**Calculated density and longitudinal speed of sound, crystals of space group Immm**

We calculate density and longitudinal speed of sound for 9 crystals of space group Immm with r2SCAN, running the unnamed code, and list the results below.

| crystal | density (g/cm³) | longitudinal speed of sound (km/s) |
|---|---|---|
| Mg2SnS3 | 3.60 | 5.8 |
| Mg2SnSe3 | 4.84 | 4.7 |
| Mg3Te2Se | 4.62 | 4.7 |
| In2Se3 | 5.82 | 3.6 |
| YSc4N5 | 4.66 | 9.3 |
| Sn3Se2S | 5.73 | 4.1 |
| Y2Se3 | 4.68 | 4.2 |
| Li2NiO2 | 3.77 | 7.0 |
| Al2Se3 | 4.52 | 5.1 |

The table shows the density mostly running against the longitudinal speed of sound: higher longitudinal speed of sound, lower density. Compare YSc4N5 with Mg2SnS3: the longitudinal speed of sound of YSc4N5 is higher (9.3 km/s against 5.8 km/s), and still its density is higher, at 4.66 g/cm³ against 3.60 g/cm³.